Mean nearest-neighbour distance and net spin moment per atom in a set of films that contain vanadium

Using GPAW 26.7.0 with PBEsol, the mean nearest-neighbour distance and net spin moment per atom of 17 films that contain vanadium were calculated, and they are listed in the following table.

```
crystal,crystal structure,film,mean nearest-neighbour distance (Å),net moment per atom (μB)
Zr5Ti3V2(100),–,"8 Å, V at the surface",2.782,0.34
VAu4(110),I4/m,13.6 Å,2.781,0.45
TaVGe4(0001),–,"9 Å, V at the surface",2.572,0.29
VGeSn(010),Fdd2,4.5 Å,2.548,0.00
VGe2(0001),P6_222,8.8 Å,2.526,0.27
VSi2(0001),P6_422,12.6 Å,2.472,0.15
VPtSi(10-10),P6_3/mmc,3.6 Å,2.461,0.00
VPt4Si2Ge(001),–,"7 Å, V at the surface",2.406,0.25
V2SeS(11-20),–,"7 Å, S at the surface",2.383,1.04
V2MnCo(110),P4/mmm,8.1 Å,2.381,0.11
VSe(11-20),NiAs type,5.5 Å,2.366,0.28
V2Ni3Si4(111),–,"9 Å, V at the surface",2.310,0.29
VMnSi2(100),P2_1,4.6 Å,2.222,0.00
TiV2N3(11-20),–,"8 Å, Ti at the surface",2.002,0.13
V2C(11-20),CdI2 type,5.7 Å,1.965,0.24
VO2(001),P4_2/mnm,4.2 Å,1.805,0.11
VCr2O6(001),P4_2/mnm,8.6 Å,1.793,0.56
```

The mean nearest-neighbour distance does not follow the net spin moment per atom in any clear way for these crystals.